### Table of crystals of four elements with formation energy, density and mean nearest-neighbour distance

Below are 9 crystals of four elements. The columns give their formation energy, density and mean nearest-neighbour distance. These values come from PET-OMat-S calculations in UPET 0.3.1. The mean atomic mass is a property of the formula. The calculations do not produce it.

| crystal | structure | formation energy (eV/atom) | density (g/cm³) | mean atomic mass (u) | mean nearest-neighbour distance (Å) |
|---|---|---|---|---|---|
| Mn6Hg2CN | P4/mmm | −0.04 | 9.7 | 75.7 | 2.172 |
| TiNbAl2Co8 | P3m1 | −0.28 | 7.6 | 55.5 | 2.439 |
| Al8Ni5Cu2Ir | Cmmm | −0.58 | 6.8 | 51.8 | 2.518 |
| Ba2VAlSe6 | P4/mmm | −1.07 | 5.4 | 82.6 | 2.708 |
| Na2Bi2TeS3 | Cm | −0.67 | 5.3 | 86.0 | 2.871 |
| CsFeMoP2 | I-4m2 | −0.40 | 5.0 | 69.3 | 2.637 |
| GaInSbP | Pm | −0.16 | 5.0 | 84.3 | 2.544 |
| Ga6AsP3N2 | P1 | −0.34 | 4.8 | 51.2 | 2.132 |
| LiTiPbH6 | P4_2/mmc | 0.12 | 4.2 | 29.8 | 1.914 |

LiTiPbH6 has the highest formation energy in the table, at 0.12 eV/atom. Ba2VAlSe6 has the lowest, at −1.07 eV/atom. Crystals with a larger mean nearest-neighbour distance mostly have a lower formation energy. This is a tendency, not a strict rule.

GaInSbP and Ga6AsP3N2 go against this tendency. GaInSbP has the larger mean nearest-neighbour distance, 2.544 Å against 2.132 Å. Yet its formation energy is higher, −0.16 eV/atom against −0.34 eV/atom. Among the crystals here, 3 contain aluminium. For these, the formation energy averages −0.64 eV/atom. For all others it averages −0.25 eV/atom.